This screening covered 12 crystals of four elements. Their volume per atom and minimum direct gap were computed with optB88-vdW in CP2K 2026.2 and are collected in the table. Keep in mind that the mean atomic mass is taken from the formula and is not an output of the calculations.

```
crystal     structure  volume per atom (Å³)  minimum direct gap (eV)  mean atomic mass (u)
Mg3ZnSi4N8         P1                10.783                      4.1                 22.67
KLiSn4Cl10       I422                26.957                      3.0                 54.71
KLiSn4Br10       I422                31.196                      2.3                 82.49
Na2YAuCl6       Fm-3m                29.552                      2.3                 54.46
Na2GaInS4         I-4                25.070                      2.0                 44.85
BaSrTi2O6       Fm-3m                12.649                      1.7                 41.67
CsLuCdTe3        Cmcm                37.268                      1.5                133.85
KLiSn4I10        I422                38.806                      1.5                111.87
YScAlN3          Imm2                11.738                      1.2                 33.81
LuPbAsI2        P-6m2                44.805                      0.9                142.18
ZnCu2SiSe4        I-4                22.136                      0.4                 67.06
GaInSeS           R3m                26.378                      0.3                 73.89
```

There is a general trend for the volume per atom and the mean atomic mass to rise together, although it does not hold for every crystal. Na2YAuCl6 goes against the trend when set beside ZnCu2SiSe4. Its volume per atom is larger, 29.552 Å³ against 22.136 Å³, while its mean atomic mass is lower, 54.46 u against 67.06 u.